## Computed density and mean nearest-neighbour distance of selected crystals of space group P4/nmm

The table lists the density and mean nearest-neighbour distance of 12 crystals of space group P4/nmm, calculated with PET-MAD-S 1.6 in UPET 0.3.1. Mean atomic mass is determined by the formula and was not computed.

```
crystal,density (g/cm³),mean atomic mass (u),mean nearest-neighbour distance (Å)
NaZnSb,4.828,70.04,2.910
NaFeAs,4.924,51.25,2.536
NaCuSe,4.928,55.17,2.677
NaAgSe,5.296,69.94,2.857
NbAlN,5.609,44.63,2.355
VCr,6.915,51.47,2.489
LaNiBN,7.167,55.60,1.902
NaAuSe,7.535,99.64,2.912
SrPd2Sb2,7.714,108.80,2.836
LaCu2Sn2,7.839,100.68,2.744
SrPt2As2,10.401,125.52,2.701
LaIr2Si2,10.910,115.90,2.598
```

Among the listed crystals, density is highest for LaIr2Si2 (10.910 g/cm³) and lowest for NaZnSb (4.828 g/cm³). In most cases the mean atomic mass is higher where the density is higher. NbAlN deviates from this trend: its density (5.609 g/cm³) exceeds that of NaZnSb (4.828 g/cm³), yet its mean atomic mass (44.63 u) is lower than that of NaZnSb (70.04 u). The lower density of NaZnSb, despite its heavier atoms, results from the larger volume they occupy: 24.09 Å³ per atom for NaZnSb against 13.21 Å³ for NbAlN. Since density is mean atomic mass divided by volume per atom, this accounts for the difference. Crystals that contain sodium (5 in total) show a mean density of 5.502 g/cm³, compared with 8.079 g/cm³ for the others. For NaCuSe 4.928 g/cm³, NaAgSe 5.296 g/cm³, NaAuSe 7.535 g/cm³, where a single element is replaced by its heavier homologue, the density rises at every step.